Below are minimum direct gap and layer spacing of 9 sheets that contain nitrogen. The values come from PBE+D3(BJ) calculations run in GPAW.

| crystal | form | minimum direct gap (eV) | layer spacing (Å) |
|---|---|---|---|
| ZrTiI2N2 | 2 layers | 0.4 | 9.16 |
| Hf2IBrN2 | parallel, I over Hf | 1.9 | 10.10 |
| ZrSnN2Cl2 | 2 layers | 1.6 | 9.45 |
| ZrBrN | turned 180°, Br over Br | 2.0 | 10.21 |
| TiBrN | 2 layers | 0.6 | 8.27 |
| B4PN3 | 3 layers | 2.9 | 3.91 |
| In2NCl | 2 layers | 1.0 | 5.20 |
| HfNCl | 2 layers | 2.2 | 8.04 |
| ZrHfN2Cl2 | 2 layers | 2.3 | 9.20 |

B4PN3 has the largest minimum direct gap, 2.9 eV. ZrTiI2N2 has the smallest, 0.4 eV. No clear link between minimum direct gap and layer spacing appears in these data.